**Point defects in crystals that contain sulfur: calculated change in volume per atom and distance to the site's neighbours**

Calculated with MACE-MPA-0+D3(BJ) in MACE, the change in volume per atom and distance to the site's neighbours of 15 point defects in crystals that contain sulfur are collected in the table below.

```
crystal      crystal structure                                              defect  change in volume (%)  mean distance to neighbours (Å)
Hf3Se5S                   P3m1                                              20% As                  -2.9                           2.6856
SbSI                      Pnma                                              25% Te                  -1.8                           2.9656
Cd4TeSeS2                 P3m1                          Ga-doped, cell of 32 atoms                  -1.2                           2.4548
WMo2S6                      Cm                           V-doped, cell of 27 atoms                  -0.7                           2.3533
Sb2Te2S                    R3m  7.14% Bi, +1.2% biaxial strain in the (0001) plane                  -0.3                           3.1452
CuSbS2                    Pnma                           P-doped, cell of 32 atoms                   0.0                           2.3315
WMoSe3S                   P3m1                          Cr-doped, cell of 24 atoms                   0.0                           2.4052
Ga2In6Se5S3               P3m1                                            16.7% Pb                   0.2                           2.8656
InSbS                     C2/m                          Se-doped, cell of 36 atoms                   0.3                           2.6942
ZnCu2GeS4                I-42m                                            3.12% Cl                   0.6                           2.5782
W3MoS8                   P-6m2                          Sb-doped, cell of 36 atoms                   0.7                           2.7654
Sn2SeS3                   C2/m                                            8.33% As                   1.1                           2.6945
Zn2SeS                    P3m1                                              25% Li                   1.3                           2.4424
Al2GaInS6                   R3                          Sn-doped, cell of 30 atoms                   2.8                           2.6022
TiS3                    P2_1/m  16.7% Cl, +0.75% biaxial strain in the (001) plane                   4.4                           2.4403
```

Change in volume per atom ranges from -2.9 % for Hf3Se5S with 20% As up to 4.4 % for TiS3 with 16.7% Cl. No clear relation between change in volume per atom and distance to the site's neighbours shows up in this table.